For this sheet I ran SevenNet-l3i5 calculations in SevenNet on 15 crystals that contain iridium. The table gives the resulting bulk modulus, Young's modulus and density.

| crystal | structure | bulk modulus (GPa) | Young's modulus (GPa) | density (g/cm³) |
|---|---|---|---|---|
| CaIrS3 | Cmcm | 85.9 | 78.3 | 5.739 |
| PdIr3Si2Ge2 | Pm | 153.1 | 110.0 | 12.046 |
| Pd3IrSi4 | Pm | 156.5 | 104.6 | 8.602 |
| Ni2PdPtIr4Si8 | Cm | 162.9 | 105.9 | 10.339 |
| PdIr3Si3Ge | Pm | 164.2 | 118.3 | 11.651 |
| Co2IrSi6 | P-3m1 | 164.6 | 56.2 | 6.477 |
| Co2NiIrGe2 | P-4m2 | 171.9 | 81.6 | 10.768 |
| TiCoIrSi2 | Cmme | 195.8 | 131.4 | 8.422 |
| CuIr | CsCl type | 222.5 | 155.7 | 16.120 |
| PtIrSi | half-Heusler | 232.5 | 131.3 | 14.899 |
| Ir2RuWO8 | Pmmm | 236.5 | 217.6 | 9.780 |
| TaCoNiIr | Pmmm | 250.2 | 185.8 | 15.317 |
| Ni2Ir3 | C2/m | 255.2 | 254.7 | 17.541 |
| TaIrO4 | Cmmm | 274.2 | 216.9 | 10.559 |
| IrRu | P-3m1 | 337.5 | 269.4 | 17.125 |

I find the highest density for Ni2Ir3 (17.541 g/cm³) and the lowest for CaIrS3 (5.739 g/cm³). In most cases, the crystal with the higher Young's modulus also has the higher density. I note an exception in TiCoIrSi2 and Co2NiIrGe2: TiCoIrSi2 has the higher Young's modulus (131.4 GPa, against 81.6 GPa for Co2NiIrGe2), while its density of 8.422 g/cm³ is lower than the 10.768 g/cm³ of Co2NiIrGe2. Although TiCoIrSi2 and PtIrSi have nearly equal Young's moduli, 131.4 GPa and 131.3 GPa, their densities of 8.422 g/cm³ and 14.899 g/cm³ are clearly different. Whether all of these crystals can be made is not something these calculations show, and some exist only on paper.